### Point defects in crystals that contain sulfur: distance to the site's neighbours, maximum gap near the Fermi level and change in volume per atom

Using VASP with PBE+D3(BJ), we calculated the distance to the site's neighbours, maximum gap near the Fermi level and change in volume per atom of 18 point defects in crystals that contain sulfur. The table summarises these values.

<table>
<tr><th>crystal</th><th>crystal structure</th><th>defect</th><th>mean distance to neighbours (Å)</th><th>max. gap near the Fermi level (eV)</th><th>change in volume (%)</th></tr>
<tr><td>HgS</td><td>P3_221</td><td>Zn-doped, cell of 24 atoms</td><td>2.32</td><td>1.101</td><td>-2.67</td></tr>
<tr><td>Ga4Se3S</td><td>P3m1</td><td>Te-doped, cell of 32 atoms</td><td>2.62</td><td>0.869</td><td>1.64</td></tr>
<tr><td>MoS2</td><td>P6_3/mmc</td><td>W-doped, cell of 24 atoms</td><td>2.40</td><td>0.780</td><td>0.13</td></tr>
<tr><td>HfSnS4</td><td>P3m1</td><td>6.25% P</td><td>2.62</td><td>0.701</td><td>-0.27</td></tr>
<tr><td>HfS2</td><td>CdI2 type</td><td>I-doped, −3% biaxial strain in the (0001) plane, cell of 27 atoms</td><td>2.89</td><td>0.612</td><td>3.06</td></tr>
<tr><td>MoTeS</td><td>Cm</td><td>Sc-doped, cell of 27 atoms</td><td>2.76</td><td>0.570</td><td>1.21</td></tr>
<tr><td>MoSeS</td><td>R3m</td><td>8.33% Sb</td><td>2.74</td><td>0.561</td><td>-0.07</td></tr>
<tr><td>PtSnS4</td><td>P2/m</td><td>Te-doped, cell of 24 atoms</td><td>2.80</td><td>0.560</td><td>2.83</td></tr>
<tr><td>SnSeS</td><td>P2_1/m</td><td>I-doped, cell of 24 atoms</td><td>3.05</td><td>0.550</td><td>2.92</td></tr>
<tr><td>Mo2Se3S</td><td>P3m1</td><td>12.5% Nb</td><td>2.55</td><td>0.514</td><td>0.43</td></tr>
<tr><td>Mo4SeS7</td><td>P3m1</td><td>14.3% As</td><td>2.62</td><td>0.415</td><td>-0.07</td></tr>
<tr><td>ZrS2</td><td>CdI2 type</td><td>Nb-doped, cell of 27 atoms</td><td>2.48</td><td>0.389</td><td>-2.27</td></tr>
<tr><td>Sn2SeS3</td><td>P3m1</td><td>12.5% Al</td><td>2.53</td><td>0.364</td><td>-1.91</td></tr>
<tr><td>ZrHfS4</td><td>P-3m1</td><td>P-doped, +1.5% biaxial strain in the (0001) plane, cell of 24 atoms</td><td>2.57</td><td>0.314</td><td>-1.36</td></tr>
<tr><td>Ga4In4Se7S</td><td>P3m1</td><td>25% Zn</td><td>2.41</td><td>0.283</td><td>-2.68</td></tr>
<tr><td>Sb2S3</td><td>R-3m</td><td>12.5% Pb, −0.5% biaxial strain in the (0001) plane</td><td>2.88</td><td>0.235</td><td>-0.56</td></tr>
<tr><td>WMoSeS3</td><td>Cm</td><td>16.7% Sb</td><td>2.83</td><td>0.209</td><td>4.62</td></tr>
<tr><td>HfSeS</td><td>P3m1</td><td>As-doped, cell of 27 atoms</td><td>2.65</td><td>0.207</td><td>-0.94</td></tr>
</table>

WMoSeS3 with 16.7% Sb has the largest change in volume per atom of the table, 4.62 %. At the other end is Ga4In4Se7S with 25% Zn, with -2.68 %. Crystals with a larger change in volume per atom mostly have a larger distance to the site's neighbours as well, although this is a tendency rather than a strict rule. An exception appears with Te-doped Ga4Se3S and Sb2S3 with 12.5% Pb. The distance to the site's neighbours of Te-doped Ga4Se3S is smaller (2.62 Å, against 2.88 Å for Sb2S3 with 12.5% Pb), even though Te-doped Ga4Se3S has the larger change in volume per atom (1.64 %, against -0.56 %).